### Calculated change in volume per atom and distance to the site's neighbours for point defects in crystals that contain arsenic

The following table gives the change in volume per atom and distance to the site's neighbours of 17 point defects in crystals that contain arsenic. The values are results of PET-OMAD-S calculations carried out in UPET.

| crystal | crystal structure | defect | change in volume (%) | mean distance to neighbours (Å) |
|---|---|---|---|---|
| Ga5InBAs7 | R3m | 20% Be | -3.875 | 2.3094 |
| B3AsN2 | P3m1 | S-doped, cell of 24 atoms | -1.846 | 1.8999 |
| Ga2AsP | P-4m2 | 25% Si, +1% biaxial strain in the (001) plane | -1.436 | 2.3356 |
| Al2SbAs | R3m | 12.5% Si | -1.415 | 2.4247 |
| ZnSnAs2 | I-42d | Cu-doped, cell of 32 atoms | -0.823 | 2.3553 |
| Al2In2SbAs3 | Pmm2 | P-doped, cell of 32 atoms | -0.706 | 2.4909 |
| Ga3AlAs4 | I222 | Zn-doped, +0.5% biaxial strain in the (100) plane, cell of 32 atoms | -0.171 | 2.4359 |
| AlIn3As2P2 | Pmm2 | 8.33% Hg | -0.161 | 2.5650 |
| LaIr2As2 | P4/nmm | Ge-doped, cell of 30 atoms | 0.045 | 2.5305 |
| Al3SbAs2 | Imm2 | Ge-doped, cell of 30 atoms | 0.053 | 2.5297 |
| In6SbAsP4 | C222 | Sn-doped, cell of 24 atoms | 0.325 | 2.6328 |
| Ga3AgAs2Se2 | P-4m2 | Hg-doped, cell of 32 atoms | 1.093 | 2.6579 |
| In2AsP | P-4m2 | Sb-doped, cell of 32 atoms | 1.295 | 2.7583 |
| KCu4As2 | R-3m | Sn-doped, cell of 28 atoms | 1.954 | 2.6886 |
| ZrAs2 | Pnma | Bi-doped, cell of 24 atoms | 2.295 | 2.9590 |
| AlBAs2 | R3m | Zn-doped, cell of 28 atoms | 2.717 | 2.4475 |
| GaAlAs2 | F-43m | 25% Sn | 3.035 | 2.6106 |

The change in volume per atom ranges from -3.875 % for Ga5InBAs7 with 20% Be to 3.035 % for GaAlAs2 with 25% Sn. On the whole, the distance to the site's neighbours is larger where the change in volume per atom is larger. An exception is Zn-doped AlBAs2: its change in volume per atom is larger than that of Sn-doped In6SbAsP4 (2.717 % against 0.325 %), yet its distance to the site's neighbours is smaller (2.4475 Å against 2.6328 Å). GaAlAs2 with 25% Sn and Sb-doped In2AsP likewise depart from the tendency. With 3.035 % against 1.295 %, GaAlAs2 with 25% Sn has the larger change in volume per atom, but its distance to the site's neighbours (2.6106 Å) is smaller than that of Sb-doped In2AsP (2.7583 Å).